We calculated the density and mean nearest-neighbour distance of 11 crystals of space group P4_32_12 with PET-OMAD-S, using UPET. The results are shown in the table below. We should keep in mind that the mean atomic mass is not a calculated result. It is simply read off from the formula.

```
crystal  mean atomic mass (u)  density (g/cm³)  mean nearest-neighbour distance (Å)
Ba3Pb2                    165              6.9                                3.380
Ba3Sn2                    130              5.6                                3.287
Ba3Ge2                    111              5.6                                3.044
Ba3Si2                     94              4.9                                2.974
Ge                         73              6.0                                2.485
TeO2                       53              6.1                                1.988
Cu2S                       53              6.2                                2.258
SeO2                       37              4.3                                1.691
SO2                        21              1.7                                1.457
SiO2                       20              2.2                                1.621
CO2                        15              3.2                                1.373
```

There is a tendency in the table: where the mean nearest-neighbour distance is larger, the mean atomic mass is usually higher as well. It is a tendency, not a strict law, so some crystals may not follow it. SiO2 does not follow this pattern. Its mean nearest-neighbour distance of 1.621 Å is larger than the 1.457 Å of SO2, yet its mean atomic mass, 20 u, is lower than that of SO2 (21 u). A simple series shows a clear trend. In SO2 1.457 Å, SeO2 1.691 Å, TeO2 1.988 Å, one element is replaced by the next one down its group, and each replacement raises the mean nearest-neighbour distance.